**Computed isotopically pure lattice thermal conductivity at 300 K, volume per atom and density of selected crystals that contain fluorine**

In the table, calculated values of the isotopically pure lattice thermal conductivity at 300 K, volume per atom and density are given for 9 crystals that contain fluorine. The calculations were performed with UPET at the PET-OMat-S level.

| crystal | lattice thermal conductivity at 300 K, single isotopes (W/(m K)) | volume per atom (Å³) | density (g/cm³) |
|---|---|---|---|
| BaF2 (fluorite) | 5 | 20.7 | 4.698 |
| CsCaF3 (cubic perovskite) | 3 | 19.2 | 3.970 |
| CaClF (P4/nmm) | 2 | 17.7 | 2.961 |
| CaF2 (fluorite) | 7 | 14.0 | 3.088 |
| NaF (rock salt) | 11 | 12.9 | 2.696 |
| ZnF2 (rutile) | 6 | 12.2 | 4.680 |
| AlF3 (R-3c) | 16 | 11.6 | 3.011 |
| MgF2 (rutile) | 18 | 11.4 | 3.036 |
| Mg2NF (I4_1/amd) | 13 | 11.3 | 2.997 |

The extremes of the isotopically pure lattice thermal conductivity at 300 K are given by MgF2 with 18 W/(m K) at the upper end and by CaClF with 2 W/(m K) at the lower end. A higher isotopically pure lattice thermal conductivity at 300 K is, in most cases, accompanied by a smaller volume per atom.

A departure from this tendency is seen for BaF2 and CaClF. Although the isotopically pure lattice thermal conductivity at 300 K of BaF2 (5 W/(m K)) is higher than that of CaClF (2 W/(m K)), its volume per atom is larger, at 20.7 Å³ against 17.7 Å³. The 3 crystals that contain calcium have a mean isotopically pure lattice thermal conductivity at 300 K of 4 W/(m K), while the mean for the others is 12 W/(m K).